Calculated maximum gap near the Fermi level, distance to the site's neighbours, change in volume per atom and maximum atomic spin moment of point defects in crystals that contain bismuth

For each of 13 point defects in crystals that contain bismuth, the table records the maximum gap near the Fermi level, distance to the site's neighbours, change in volume per atom and maximum atomic spin moment as calculated with PBE in VASP 6.6.1.

| crystal | crystal structure | defect | max. gap near the Fermi level (eV) | mean distance to neighbours (Å) | change in volume (%) | max. spin moment of an atom (μB) |
|---|---|---|---|---|---|---|
| LiBiF6 | R-3 | Sn-doped, cell of 32 atoms | 3.0 | 2.0030 | 0.897 | 0.133 |
| ScBiO3 | R3c | Sn-doped, cell of 30 atoms | 2.4 | 2.2461 | 1.906 | 0.273 |
| YAl2BiO6 | R32 | Ti-doped, cell of 40 atoms | 1.9 | 2.0458 | -0.578 | 0.907 |
| LuBi2ClO4 | P4/mmm | 25% Ti | 1.6 | 1.9527 | -3.245 | 0.689 |
| K2BiSbO6 | R3 | Sn-doped, cell of 40 atoms | 1.5 | 2.1139 | 0.634 | 0.098 |
| KBiS2 | R-3m | Sb-doped, cell of 28 atoms | 1.0 | 3.2011 | 2.459 | 0.177 |
| Bi2SeO2 | I4/mmm | Ti-doped, cell of 25 atoms | 0.6 | 1.9757 | -1.798 | 0.603 |
| ScFeBi2O6 | R3 | Ni-doped, cell of 40 atoms | 0.6 | 2.0250 | -1.314 | 3.947 |
| Fe2BiSbO6 | R3 | Pb-doped, cell of 40 atoms | 0.5 | 2.3405 | 8.008 | 3.758 |
| LiBiO3 | R-3c | 8.33% N | 0.4 | 2.1564 | 0.919 | 0.652 |
| BiFeO3 | R3c | Si-doped, cell of 30 atoms | 0.3 | 1.8621 | -4.326 | 3.799 |
| NaBiTeSe | P3m1 | Co-doped, cell of 32 atoms | 0.3 | 2.7014 | -1.886 | 1.994 |
| AlFeBi2O6 | R3 | Cd-doped, cell of 30 atoms | 0.2 | 2.3944 | -4.693 | 3.963 |

The maximum atomic spin moment ranges from 0.098 μB for Sn-doped K2BiSbO6 to 3.963 μB for Cd-doped AlFeBi2O6. There is a general tendency for the maximum atomic spin moment to be smaller in crystals with a larger maximum gap near the Fermi level. The tendency does not hold for Sn-doped ScBiO3 and Sn-doped K2BiSbO6. With a maximum gap near the Fermi level of 2.4 eV, Sn-doped ScBiO3 exceeds Sn-doped K2BiSbO6 (1.5 eV), while its maximum atomic spin moment of 0.273 μB is larger than the 0.098 μB of Sn-doped K2BiSbO6. Among the entries, 4 crystals contain iron. Their mean maximum atomic spin moment is 3.867 μB, while that of the others is 0.614 μB.